A table of formation energy and density for crystals of three elements

The table below lists the formation energy and density of 7 crystals of three elements, and every value in it was calculated with PBEsol in VASP 6.6.1.

```
crystal	formation energy (eV/atom)	density (g/cm³)
LaWN3 (R3c)	-1.18	9.6
Ti3VSi8 (Pmm2)	-0.60	4.3
PdIrSi2 (Pmc2_1)	-0.72	10.3
NbSnS4 (Cmmm)	-0.58	4.3
MgSnS2 (Pmmm)	-0.90	4.1
Ba2PbBi2 (Cmc2_1)	-0.69	7.5
URuB4 (Cmmm)	-0.55	10.8
```

If we sort the table by formation energy, URuB4 comes out on top with -0.55 eV/atom, and LaWN3 sits at the bottom with -1.18 eV/atom. Knowing the density of a crystal in this table does not tell us much about its formation energy, since the two show no clear relation here.